**Computed band gap and formation energy across crystals that contain arsenic**

The table lists the band gap and formation energy of 10 crystals that contain arsenic, calculated with LDA in CP2K. The mean atomic mass in the table is taken from the chemical formula, not from the calculations.

```
crystal             mean atomic mass (u)  band gap (eV)  formation energy (eV/atom)
AgBiAsI (R3m)                      129.7           0.00                      -0.172
SbAsI6 (R3)                        119.8           1.78                      -0.672
GaIn4Sb4As (R-3m)                  109.1           0.00                      -0.013
As2Te2S (R3m)                       87.4           0.23                      -0.055
In7AsP6 (R3m)                       76.0           0.24                      -0.215
Al2InSbAs4 (Pm)                     73.8           0.00                      -0.154
CdSiAs2 (Aem2)                      72.6           0.00                      -0.052
Ga2AsP (Pmn2_1)                     61.3           1.02                      -0.374
Al4Ga2As4PN (C222)                  49.3           0.39                      -0.535
Al2GaAs2N5 (R3m)                    34.4           0.00                      -0.465
```

The formation energy is mostly lower where the band gap is larger, though not in every case. As2Te2S and Al2GaAs2N5 run against this tendency: As2Te2S has the larger band gap (0.23 eV against 0.00 eV), yet its formation energy is higher (-0.055 eV/atom against -0.465 eV/atom).

As is usual for LDA, the calculated band gaps are expected to be smaller than measured ones.